For this exercise we calculated the maximum zone-centre phonon frequency without LO shift and effective electron mass of 10 crystals of space group Pmm2 with PBE, using VASP, and collected the results in the table.

```json
[
  {"crystal": "Mg2HfTiO6", "max. phonon at Γ, no LO shift (cm⁻¹)": 818.3, "electron mass (mₑ)": 0.50},
  {"crystal": "Al3BAs2P2", "max. phonon at Γ, no LO shift (cm⁻¹)": 591.2, "electron mass (mₑ)": 0.36},
  {"crystal": "Zn3CdTeSe3", "max. phonon at Γ, no LO shift (cm⁻¹)": 210.6, "electron mass (mₑ)": 0.07},
  {"crystal": "Ba2TiSnO6", "max. phonon at Γ, no LO shift (cm⁻¹)": 647.8, "electron mass (mₑ)": 0.35},
  {"crystal": "YAl2InN4", "max. phonon at Γ, no LO shift (cm⁻¹)": 709.7, "electron mass (mₑ)": 0.14},
  {"crystal": "Sr2HfTiO6", "max. phonon at Γ, no LO shift (cm⁻¹)": 749.9, "electron mass (mₑ)": 2.17},
  {"crystal": "Zr3HfO8", "max. phonon at Γ, no LO shift (cm⁻¹)": 678.4, "electron mass (mₑ)": 0.85},
  {"crystal": "CdHgPCl", "max. phonon at Γ, no LO shift (cm⁻¹)": 361.8, "electron mass (mₑ)": 0.18},
  {"crystal": "CaMgAsBr", "max. phonon at Γ, no LO shift (cm⁻¹)": 333.4, "electron mass (mₑ)": 0.21},
  {"crystal": "Mg2Zn2Te3Se", "max. phonon at Γ, no LO shift (cm⁻¹)": 276.5, "electron mass (mₑ)": 0.13}
]
```

Of the crystals in the table, Mg2HfTiO6 has the highest maximum zone-centre phonon frequency without LO shift, 818.3 cm⁻¹, and Zn3CdTeSe3 has the lowest, 210.6 cm⁻¹. Compare the maximum zone-centre phonon frequency without LO shift with the effective electron mass: where one is higher, the other is usually larger too. Compare YAl2InN4 with Al3BAs2P2. Although YAl2InN4 has the higher maximum zone-centre phonon frequency without LO shift of the two (709.7 cm⁻¹ against 591.2 cm⁻¹), its effective electron mass of 0.14 mₑ is smaller than the 0.36 mₑ of Al3BAs2P2. Among the crystals that contain oxygen, 4 in number, the maximum zone-centre phonon frequency without LO shift averages 723.6 cm⁻¹. The other crystals average 413.9 cm⁻¹.